Computed defect formation energy and density of states near the Fermi level of point defects in crystals that contain copper

The table below lists the defect formation energy and density of states near the Fermi level of 6 point defects in crystals that contain copper, all calculated with PBEsol in GPAW 26.7.0.

| crystal | crystal structure | defect | defect formation energy (eV) | DOS within 0.4 eV of the Fermi level (states/eV per atom) |
|---|---|---|---|---|
| AlCu | P4/mmm | Cu-on-Al antisite, cell of 32 atoms | -0.7 | 0.270 |
| Al4CuAu | I422 | Cu-on-Al antisite, cell of 24 atoms | 0.6 | 0.361 |
| LuZnCuAs2 | P3m1 | Zn vacancy, cell of 29 atoms | 0.6 | 0.199 |
| TiAlCu6 | Pmm2 | Cu-on-Al antisite, cell of 32 atoms | 1.0 | 0.479 |
| Al2CoCu | P4/mmm | Co vacancy, cell of 31 atoms | 1.0 | 0.384 |
| LaCu2 | P6/mmm | La vacancy, cell of 35 atoms | 3.5 | 0.644 |

The highest density of states near the Fermi level in the table belongs to the La vacancy in LaCu2 (0.644 states/eV per atom), and the lowest to the Zn vacancy in LuZnCuAs2 (0.199 states/eV per atom). In general, the density of states near the Fermi level rises with the defect formation energy, though not in every case. The Zn vacancy in LuZnCuAs2 and the Cu-on-Al antisite in AlCu run counter to this tendency. The Zn vacancy in LuZnCuAs2 has the higher defect formation energy of the two, 0.6 eV against -0.7 eV, but a lower density of states near the Fermi level, 0.199 states/eV per atom against 0.270 states/eV per atom.

The defects are neutral, and their energies refer to atoms exchanged with the pure elements.